## Crystals that contain sulfur and their calculated Debye temperature, heat capacity at 300 K, density and linear thermal expansion coefficient at 300 K

For 7 crystals that contain sulfur, the Debye temperature, heat capacity at 300 K, density and linear thermal expansion coefficient at 300 K given below were calculated at the PBEsol level using VASP 6.6.1.

| crystal | elastic Debye temperature (K) | isobaric heat capacity at 300 K (J/(K·mol of atoms)) | density (g/cm³) | linear thermal expansion at 300 K (×10⁻⁶/K) |
|---|---|---|---|---|
| CdS (NiAs type) | 205.55 | 24.63 | 5.97 | 17.81 |
| CsLuS2 (R-3m) | 251.11 | 24.02 | 5.76 | 14.15 |
| Cd4Te3S (P-43m) | 169.97 | 24.16 | 5.67 | 5.01 |
| Zn4SO3 (P-43m) | 376.75 | 21.04 | 5.28 | 5.29 |
| Be4Te3S (P-43m) | 376.82 | 20.28 | 4.69 | 7.46 |
| Na3Lu2YS6 (C2/m) | 323.61 | 23.73 | 4.51 | 17.00 |
| ZnS (wurtzite) | 351.89 | 22.60 | 4.20 | 6.47 |

The table shows a tendency for heat capacity at 300 K and density to increase together: where the heat capacity at 300 K is higher, the density is mostly higher. The tendency does not hold for Na3Lu2YS6 and Zn4SO3. Although Na3Lu2YS6 has a higher heat capacity at 300 K (23.73 J/(K·mol of atoms), against 21.04 J/(K·mol of atoms) for Zn4SO3), its density of 4.51 g/cm³ is lower than the 5.28 g/cm³ of Zn4SO3. The comparison of ZnS with Be4Te3S yields a further exception. Of the two, ZnS has the higher heat capacity at 300 K, 22.60 J/(K·mol of atoms) as opposed to 20.28 J/(K·mol of atoms). Its density, however, is lower: 4.20 g/cm³ for ZnS against 4.69 g/cm³ for Be4Te3S. Of all entries, the density is highest for CdS, at 5.97 g/cm³, and lowest for ZnS, at 4.20 g/cm³.